**Computed ionisation energy, electron affinity and band gap for films that contain tin**

For 11 films that contain tin, the table gives the ionisation energy, electron affinity and band gap as calculated with PBE in GPAW 26.7.0.

| crystal | crystal structure | film | ionisation energy (eV) | electron affinity (eV) | band gap (eV) |
|---|---|---|---|---|---|
| K2Sn2SbAs(11-20) | P3m1 | 4.3 Å | 3.14 | 2.465 | 0.68 |
| Ge2Sn2Te3Se(010) | Cm | 4.3 Å | 4.63 | 3.903 | 0.73 |
| SnSe(001) | rock salt | 6.0 Å | 4.16 | 3.431 | 0.73 |
| SiSn3(11-20) | R3m | 9.0 Å, H-capped | 4.61 | 3.849 | 0.76 |
| SiSn(10-10) | wurtzite | 11.1 Å, H-capped | 4.51 | 3.658 | 0.85 |
| TiSnS4(110) | Imma | 10.2 Å | 6.27 | 5.418 | 0.85 |
| Si2Ge3Sn(100) | I-4m2 | 6.1 Å, H-capped | 4.52 | 3.486 | 1.03 |
| Sn2SeS(11-20) | R-3m | 4.2 Å | 4.85 | 3.547 | 1.31 |
| Si4GeSn(100) | Imm2 | 4.0 Å, H-capped | 4.79 | 3.262 | 1.53 |
| SnO2(110) | I-42d | 10.3 Å | 7.79 | 6.058 | 1.74 |
| BaSnF6(11-20) | R-3 | 11.4 Å | 9.19 | 4.133 | 5.05 |

The largest electron affinity belongs to SnO2(110), with 6.058 eV. At the other end, the electron affinity of K2Sn2SbAs(11-20) is smallest, with 2.465 eV. The electron affinity mostly increases along with the ionisation energy: a higher ionisation energy usually comes with a larger electron affinity. The tendency does not hold for Si4GeSn(100) and SiSn(10-10). With an ionisation energy of 4.79 eV, Si4GeSn(100) exceeds SiSn(10-10) (4.51 eV) in this respect, but its electron affinity of 3.262 eV is smaller than that of SiSn(10-10), which is 3.658 eV. Sn2SeS(11-20) also departs from the trend. It has the higher ionisation energy (4.85 eV against 4.63 eV for Ge2Sn2Te3Se(010)), yet its electron affinity is smaller (3.547 eV against 3.903 eV).